The table below gives the minimum optical phonon frequency, Debye temperature and shear modulus of 13 crystals of three elements, as calculated with SevenNet-l3i5 in SevenNet.

| crystal | structure | min. optical phonon at Γ (cm⁻¹) | elastic Debye temperature (K) | shear modulus (GPa) |
|---|---|---|---|---|
| Rh3Si2Se2 | R-3m | -124.4 | 341.64 | 52.43 |
| LaLuF6 | P2/m | -72.5 | 315.05 | 31.48 |
| Sr2PdSe3 | Immm | -25.8 | 215.84 | 19.88 |
| ZnCoTe2 | P-3m1 | 30.4 | 215.11 | 24.00 |
| FeNiW6 | Pm-3 | 46.6 | 308.75 | 87.36 |
| BaPd4O8 | R-3m | 60.3 | 315.60 | 31.41 |
| SrCa2Sb2 | P-3m1 | 62.9 | 176.02 | 11.40 |
| SiSn3O8 | C2 | 64.3 | 394.30 | 41.70 |
| LuTaO4 | Pnc2 | 94.4 | 333.66 | 49.77 |
| CoNi2Rh | C2/m | 106.5 | 464.18 | 98.92 |
| TaNb2C3 | I4/mmm | 111.3 | 601.22 | 163.08 |
| LaAlO3 | cubic perovskite | 119.6 | 623.85 | 113.33 |
| Mn2CoPt | P4/mmm | 139.2 | 340.34 | 65.59 |

A tendency can be seen for the shear modulus to be higher where the Debye temperature is higher. This does not hold for SiSn3O8 and FeNiW6. The Debye temperature of SiSn3O8 is higher (394.30 K against 308.75 K), but its shear modulus is lower, at 41.70 GPa against 87.36 GPa. The shear modulus ranges from 11.40 GPa for SrCa2Sb2 to 163.08 GPa for TaNb2C3. In the phonon table, imaginary frequencies have been written as negative values. When one of these is found, the structure cannot be regarded as stable in its present form.